I calculated the band gaps of 8 crystals of space group P-3m1 that contain carbon with HSE06. The program used was VASP. The results are collected in the table. The structures used here come from an earlier relaxation with r2SCAN. The mean atomic mass is not a calculated result. It follows directly from the chemical formula.

```
crystal	mean atomic mass (u)	band gap (eV)
MgAl2C2	20.5	2.5
Ti2CN4	23.4	1.8
SrAl2C2	33.1	1.1
Y2CN2O2	35.7	5.2
Zr2CN4	35.8	3.0
K2PtC2	59.5	1.6
Hf2CN4	60.7	3.5
Ta2NbC3	81.8	0.0
```

There is no obvious pattern linking the mean atomic mass to the band gap in these data. One element changes down its group in the series Ti2CN4 1.8 eV, Zr2CN4 3.0 eV, Hf2CN4 3.5 eV. Along this series, the band gap grows at each step.